Below, the table shows the defect formation energy, density of states near the Fermi level, outward shift of the neighbours and maximum shift of a host atom of 9 nickel vacancies in crystals that contain silicon, as we calculate them with PBEsol in the unnamed plane-wave code.

```json
[
  {"crystal": "CoNi2Si6", "crystal structure": "Immm", "defect": "Ni vacancy, cell of 35 atoms", "defect formation energy (eV)": 2.7, "DOS within 0.4 eV of the Fermi level (states/eV per atom)": 0.214, "mean outward shift of neighbours (Å)": -0.110, "max. shift of a host atom (Å)": 0.126},
  {"crystal": "CoNi4Si10", "crystal structure": "Immm", "defect": "Ni vacancy (site 1 of 2), cell of 29 atoms", "defect formation energy (eV)": 2.6, "DOS within 0.4 eV of the Fermi level (states/eV per atom)": 0.264, "mean outward shift of neighbours (Å)": -0.107, "max. shift of a host atom (Å)": 0.143},
  {"crystal": "Ni3RuSi8", "crystal structure": "Pm-3m", "defect": "Ni vacancy, cell of 23 atoms", "defect formation energy (eV)": 2.5, "DOS within 0.4 eV of the Fermi level (states/eV per atom)": 0.251, "mean outward shift of neighbours (Å)": -0.017, "max. shift of a host atom (Å)": 0.292},
  {"crystal": "Ni2PtIrSi4", "crystal structure": "Pm", "defect": "Ni vacancy (site 1 of 2), cell of 31 atoms", "defect formation energy (eV)": 2.1, "DOS within 0.4 eV of the Fermi level (states/eV per atom)": 0.276, "mean outward shift of neighbours (Å)": -0.019, "max. shift of a host atom (Å)": 0.078},
  {"crystal": "NiPdSi2", "crystal structure": "Pmn2_1", "defect": "Ni vacancy, cell of 31 atoms", "defect formation energy (eV)": 2.0, "DOS within 0.4 eV of the Fermi level (states/eV per atom)": 0.287, "mean outward shift of neighbours (Å)": -0.029, "max. shift of a host atom (Å)": 0.128},
  {"crystal": "Ni3PtSi4", "crystal structure": "Amm2", "defect": "Ni vacancy (11-fold site), cell of 31 atoms", "defect formation energy (eV)": 1.9, "DOS within 0.4 eV of the Fermi level (states/eV per atom)": 0.294, "mean outward shift of neighbours (Å)": -0.034, "max. shift of a host atom (Å)": 0.099},
  {"crystal": "Ni3Pd2PtSi3", "crystal structure": "Amm2", "defect": "Ni vacancy (site 1 of 2), cell of 35 atoms", "defect formation energy (eV)": 1.4, "DOS within 0.4 eV of the Fermi level (states/eV per atom)": 0.255, "mean outward shift of neighbours (Å)": -0.025, "max. shift of a host atom (Å)": 0.075},
  {"crystal": "Sr2Ni2SiGe", "crystal structure": "Pmm2", "defect": "Ni vacancy (next to 1 Ge and 2 Si), cell of 23 atoms", "defect formation energy (eV)": 1.1, "DOS within 0.4 eV of the Fermi level (states/eV per atom)": 0.781, "mean outward shift of neighbours (Å)": 0.247, "max. shift of a host atom (Å)": 0.330},
  {"crystal": "Ni8Si3Ge", "crystal structure": "Pm", "defect": "Ni vacancy (site 6 of 8), cell of 23 atoms", "defect formation energy (eV)": 0.9, "DOS within 0.4 eV of the Fermi level (states/eV per atom)": 0.451, "mean outward shift of neighbours (Å)": -0.034, "max. shift of a host atom (Å)": 0.162}
]
```

Crystals with a higher density of states near the Fermi level tend to have a lower defect formation energy. The trend breaks for the Ni vacancy in Ni2PtIrSi4 and the Ni vacancy in Ni3Pd2PtSi3. Although the density of states near the Fermi level of the Ni vacancy in Ni2PtIrSi4 is higher (0.276 states/eV per atom, compared with 0.255 states/eV per atom for the Ni vacancy in Ni3Pd2PtSi3), the defect formation energy of the Ni vacancy in Ni2PtIrSi4 is higher (2.1 eV, compared with 1.4 eV). Of all the crystals here, the Ni vacancy in CoNi2Si6 shows the highest defect formation energy, at 2.7 eV, while the Ni vacancy in Ni8Si3Ge shows the lowest defect formation energy, at 0.9 eV.